Density and elastic constant C12 of crystals of space group P4/mmm that contain oxygen

Using UPET with PET-OMat-S, we computed the density and elastic constant C12 of 8 crystals of space group P4/mmm that contain oxygen. The table summarizes the results.

| crystal | density (g/cm³) | C12 (GPa) |
|---|---|---|
| W2TeO9 | 6.2 | 10.2 |
| Ba3NiP2O | 4.3 | 21.6 |
| La2VCuO6 | 6.7 | 81.8 |
| Sr2MnOsO6 | 6.7 | 84.4 |
| Sr2VSbO6 | 5.6 | 97.4 |
| Ca4Mn2In2O11 | 4.6 | 100.4 |
| KGdMo2O6 | 6.1 | 160.6 |
| OsTcO6 | 6.0 | 227.2 |

The highest elastic constant C12 in the table belongs to OsTcO6 (227.2 GPa), the lowest to W2TeO9 (10.2 GPa). No clear link between density and elastic constant C12 appears in these data.